# Films with (110) faces: work function, density of states near the Fermi level, maximum atomic spin moment and surface energy

The table lists the work function, density of states near the Fermi level, maximum atomic spin moment and surface energy of 11 films with (110) faces, calculated with PBEsol in GPAW.

\begin{tabular}{lrrrrrr}
\hline
crystal & crystal structure & film & work function (eV) & DOS within 0.2 eV of the Fermi level (states/eV per atom) & max. spin moment of an atom (μB) & surface energy (J/m²) \\
\hline
Ni(110) & fcc & 7.3 Å & 4.59 & 1.747 & 0.79 & 2.730 \\
Fe4Ni(110) & I4/m & 4.4 Å & 4.17 & 1.235 & 2.83 & 3.014 \\
Fe(110) & bcc & 9.9 Å & 4.99 & 1.151 & 2.43 & 2.901 \\
Co2Pd(110) & I4/mmm & 7.4 Å & 4.94 & 1.064 & 1.92 & 2.330 \\
Fe3Pd(110) & Fm-3m & 4.1 Å & 4.75 & 1.000 & 2.88 & 2.110 \\
Fe3Co(110) & P4/mmm & 5.9 Å & 4.94 & 0.872 & 2.66 & 2.817 \\
MnFeNiPd(110) & P4mm & 5.7 Å & 4.61 & 0.811 & 3.85 & 2.072 \\
MnAl(110) & P4/mmm & 7.7 Å & 4.60 & 0.743 & 2.63 & 2.193 \\
HfCoIrSi2(110) & Cmme & 7.1 Å & 4.78 & 0.683 & 0.00 & 2.258 \\
CoGe(110) & CsCl type & 10.2 Å & 4.72 & 0.643 & 0.64 & 0.800 \\
MnAu2(110) & I4/mmm & 9.4 Å & 4.84 & 0.494 & 3.88 & 1.228 \\
\hline
\end{tabular}

For most pairs of crystals in the table, the one with the higher surface energy also has the higher density of states near the Fermi level. Compared with Ni(110), Fe(110) has a higher surface energy (2.901 J/m² against 2.730 J/m²) and nevertheless a lower density of states near the Fermi level (1.151 states/eV per atom against 1.747 states/eV per atom).